### Values of density of states near the Fermi level and maximum atomic spin moment for point defects in crystals that contain nickel

This table lists the density of states near the Fermi level and maximum atomic spin moment of 7 point defects in crystals that contain nickel, calculated with BEEF-vdW in VASP 6.6.1. Before these calculations, all structures had been relaxed with r2SCAN.

| crystal | crystal structure | defect | DOS within 0.4 eV of the Fermi level (states/eV per atom) | max. spin moment of an atom (μB) |
|---|---|---|---|---|
| Al6Co3NiRu2 | Pmmm | C interstitial, cell of 25 atoms | 0.431 | 0.35 |
| Ni8Ge | I4/mmm | Ni vacancy (next to 1 Ge and 11 Ni), cell of 26 atoms | 1.437 | 0.42 |
| Ni3Pt | Cu3Au type | Au-doped, cell of 32 atoms | 1.460 | 0.68 |
| CoNi9Pd2 | P4/mmm | Ni vacancy (site 2 of 4), cell of 47 atoms | 1.389 | 1.82 |
| FeNi3 | Cu3Au type | Au-doped, cell of 32 atoms | 0.911 | 2.91 |
| MnNi3 | Cu3Au type | Pt-doped, cell of 32 atoms | 1.050 | 3.33 |
| FeNiPt2 | P4/mmm | Mn-doped, cell of 32 atoms | 0.892 | 3.75 |

There is no clear connection between the density of states near the Fermi level and the maximum atomic spin moment for these crystals. At 3.75 μB, the maximum atomic spin moment of Mn-doped FeNiPt2 is the largest maximum atomic spin moment here. The smallest maximum atomic spin moment is that of the C interstitial in Al6Co3NiRu2, at 0.35 μB.